**Elemental crystals: calculated volume per atom and density**

We calculated the volume per atom and density of 10 elemental crystals at the LDA level with VASP 6.6.1. The values are listed in the table below.

```
crystal,structure,volume per atom (Å³),density (g/cm³)
Pd,bcc,14.27,12.4
Cu,hcp,10.95,9.6
Cu,Cmcm,11.47,9.2
Ga,hcp,17.28,6.7
Ge,Cmmm,18.20,6.6
I,hcp,33.39,6.3
Sn,diamond,33.96,5.8
P,diamond,19.01,2.7
B,P4/mmm,8.18,2.2
Be,bcc,7.49,2.0
```

Sn shows the largest volume per atom of all entries, 33.96 Å³. At the other end of the range lies Be, with 7.49 Å³. Within this set, the density shows no systematic dependence on the volume per atom. The density is the mean atomic mass divided by the volume per atom. With the mass in u and the volume in Å³, multiplying by 1.6605 gives the density in g/cm³.

As is typical of LDA, the calculated volumes are expected to be a little too small and the densities correspondingly a little too high.